The table below lists the Poisson's ratio and volume per atom of 12 crystals of space group Immm that contain nickel, calculated with PET-OMat-S in UPET 0.3.1.

\begin{tabular}{lrr}
\hline
crystal & Poisson's ratio & volume per atom (Å³) \\
\hline
Li3NiC4 & 0.217 & 10.1 \\
Mg3NiC4 & 0.248 & 10.8 \\
Co2Ni3 & 0.278 & 10.8 \\
Fe2Ni3 & 0.305 & 11.1 \\
Ni2Mo & 0.305 & 12.3 \\
NiRu2 & 0.281 & 12.8 \\
CoNi4Si10 & 0.358 & 13.1 \\
Ni4IrSi10 & 0.381 & 13.8 \\
Ni4PdSi10 & 0.395 & 13.9 \\
Ni2W3 & 0.361 & 14.1 \\
MnFeNiPt5 & 0.275 & 14.5 \\
NiCuAg2Sn2 & 0.410 & 18.3 \\
\hline
\end{tabular}

Of all crystals listed, NiCuAg2Sn2 shows the largest volume per atom (18.3 Å³). At the other end of the range stands Li3NiC4, with 10.1 Å³. In general, the volume per atom is larger where the Poisson's ratio is higher. A counterexample is provided by CoNi4Si10 and MnFeNiPt5. The former has the higher Poisson's ratio, 0.358 as opposed to 0.275, but the smaller volume per atom, 13.1 Å³ as opposed to 14.5 Å³.